**Crystals of three elements: volume per atom and minimum direct gap**

The table below lists the volume per atom and minimum direct gap of 18 crystals of three elements, calculated with PBE in VASP 6.6.1. No calculation was needed for the mean atomic mass, which is obtained from the formula. Calculations with PBE normally overestimate the volume slightly, and therefore underestimate the density slightly.

| crystal | volume per atom (Å³) | minimum direct gap (eV) | mean atomic mass (u) |
|---|---|---|---|
| LiBO2 (I-42d) | 7.3 | 7.46 | 12.4 |
| Sr3CaF8 (Pm-3m) | 16.1 | 6.71 | 37.9 |
| LuScF6 (P-3m1) | 13.1 | 5.85 | 41.7 |
| LiHO (Pmc2_1) | 7.9 | 4.58 | 8.0 |
| Ga2SiO5 (Pnnm) | 12.1 | 3.18 | 30.9 |
| Sc3TaO7 (Cmmm) | 12.1 | 2.69 | 38.9 |
| ZrCdO3 (R3c) | 13.3 | 2.50 | 50.3 |
| Al4AsP3 (R3m) | 21.5 | 2.25 | 34.5 |
| CsMnI3 (P6_3/mmc) | 42.3 | 1.86 | 113.7 |
| AgPS3 (C2/m) | 25.2 | 1.72 | 47.0 |
| Cs2PdCl6 (Fm-3m) | 32.6 | 1.46 | 65.0 |
| ZrPbS3 (Pnma) | 25.2 | 1.36 | 78.9 |
| SnC3O8 (P3m1) | 17.9 | 1.28 | 23.6 |
| Be3HgO4 (Amm2) | 10.1 | 1.22 | 36.5 |
| NaInSe2 (R-3m) | 24.9 | 1.12 | 73.9 |
| VCoSi (half-Heusler) | 13.2 | 1.03 | 46.0 |
| MgSiSb2 (I-42d) | 31.0 | 0.80 | 74.0 |
| Si2PbN4 (Pm) | 12.6 | 0.80 | 45.6 |

If the crystals are compared in pairs, the one with the higher mean atomic mass usually also has the larger volume per atom. The trend does not hold everywhere. Compare Sc3TaO7 and SnC3O8, with a mean atomic mass of 38.9 u and 23.6 u respectively. Although Sc3TaO7 has the higher mean atomic mass, its volume per atom of 12.1 Å³ is smaller than the 17.9 Å³ found for SnC3O8. Si2PbN4 and Al4AsP3 also go against the trend. The mean atomic mass of Si2PbN4 is higher than that of Al4AsP3 (45.6 u and 34.5 u respectively), but the volume per atom of Si2PbN4, at 12.6 Å³, is smaller than the 21.5 Å³ found for Al4AsP3. The volume per atom ranges from 7.3 Å³ for LiBO2 to 42.3 Å³ for CsMnI3.